Each of the 6 crystals of space group R3m in the table has been treated with r2SCAN in the unnamed plane-wave code, and the lattice parameter a, band gap and isotopically pure lattice thermal conductivity at 300 K given there are the results of these calculations.

```
crystal,a (Å),band gap (eV),"lattice thermal conductivity at 300 K, single isotopes (W/(m K))"
HgS,4.1943,0.000,0.9
Si3Sn,4.0458,0.340,61.2
Si3Ge,3.8850,0.723,90.9
CdS,4.1625,1.612,12.4
KNbO3,5.6802,2.744,9.0
ZnS,3.8069,2.762,36.0
```

The isotopically pure lattice thermal conductivity at 300 K ranges from 0.9 W/(m K) for HgS to 90.9 W/(m K) for Si3Ge. The table shows a general tendency for the isotopically pure lattice thermal conductivity at 300 K to decrease with increasing lattice parameter a, even if individual crystals depart from it. The tendency is not without exceptions. Thus Si3Sn has a larger lattice parameter a than ZnS (4.0458 Å against 3.8069 Å), yet its isotopically pure lattice thermal conductivity at 300 K is higher: 61.2 W/(m K) compared with 36.0 W/(m K). In the series ZnS 36.0 W/(m K), CdS 12.4 W/(m K), HgS 0.9 W/(m K), one element is replaced at each step by the next member down its group, and the isotopically pure lattice thermal conductivity at 300 K falls each time. The 3 crystals that contain sulfur have a mean isotopically pure lattice thermal conductivity at 300 K of 16.4 W/(m K), compared with 53.7 W/(m K) for the rest.